Table of densities for crystals that contain caesium

Below you'll find 9 crystals that contain caesium with their densities. These are calculated values. The method was PBE, run in the unnamed plane-wave code. Mean atomic mass needs no calculation here. The formula alone gives it.

```
crystal      structure  mean atomic mass (u)  density (g/cm³)
CsBe2         fluorite                 50.31              1.8
Cs2B      antifluorite                 92.21              3.2
CsZn         CsCl type                 99.14              3.4
Cs2ZnH4           Pnma                 47.89              3.6
CsI          CsCl type                129.91              4.2
Cs2Zr2Ru         P-3m1                109.87              4.3
CsSe2      cubic Laves                 96.95              5.5
CsAs3       Cu3Au type                 89.42              5.7
CsHfS2           P-6m2                 93.88              6.3
```

CsHfS2 has the highest density in the table, at 6.3 g/cm³. CsBe2 has the lowest, at 1.8 g/cm³. Mean atomic mass and density don't seem to be related here in any clear way. Cs2B has a mean atomic mass of 92.21 u and CsHfS2 one of 93.88 u, nearly the same. The density is 3.2 g/cm³ for Cs2B but 6.3 g/cm³ for CsHfS2.